### Calculated substitution energy and gap between filled and empty levels of aluminium-doped crystals that contain nitrogen

We list 9 aluminium-doped crystals that contain nitrogen in the table below. Each row shows the substitution energy and gap between filled and empty levels of one crystal. These values were computed with PBEsol in Quantum ESPRESSO.

```
crystal	crystal structure	defect	substitution energy (eV)	gap between filled and empty levels (eV)
Hf3N4	Fd-3m	Al-doped, cell of 28 atoms	3.200	0.0
Si3N4	P6_3/m	Al-doped, cell of 28 atoms	1.574	0.0
Si2GeN4	P2_1/m	Al-doped, cell of 28 atoms	-0.995	0.0
Si3Ge3N8	C2	Al-doped, cell of 28 atoms	-1.195	0.0
Ge2SiN4	I-42d	Al-doped, cell of 28 atoms	-1.231	0.0
Ga5In3N8	P3m1	Al-doped, cell of 48 atoms	-1.659	0.2
Sc4GaN5	R-3m	Al-doped, cell of 40 atoms	-2.091	0.2
Ga2InN3	Cmc2_1	Al-doped, cell of 24 atoms	-2.737	1.2
Ga2In3N5	Cm	Al-doped, cell of 30 atoms	-2.822	0.4
```

In most cases, the crystal with the larger gap between filled and empty levels has the lower substitution energy. Al-doped Ga2InN3 and Al-doped Ga2In3N5 form an exception. Al-doped Ga2InN3 has the larger gap between filled and empty levels of the two, with 1.2 eV against 0.4 eV. Its substitution energy, however, is higher, with -2.737 eV against -2.822 eV. The substitution energy ranges from -2.822 eV for Al-doped Ga2In3N5 to 3.200 eV for Al-doped Hf3N4. The mean substitution energy is -2.327 eV for the 4 crystals that contain gallium. It is 0.271 eV for all other crystals.

These defects are uncharged. Their energies refer to atoms exchanged with the pure elements.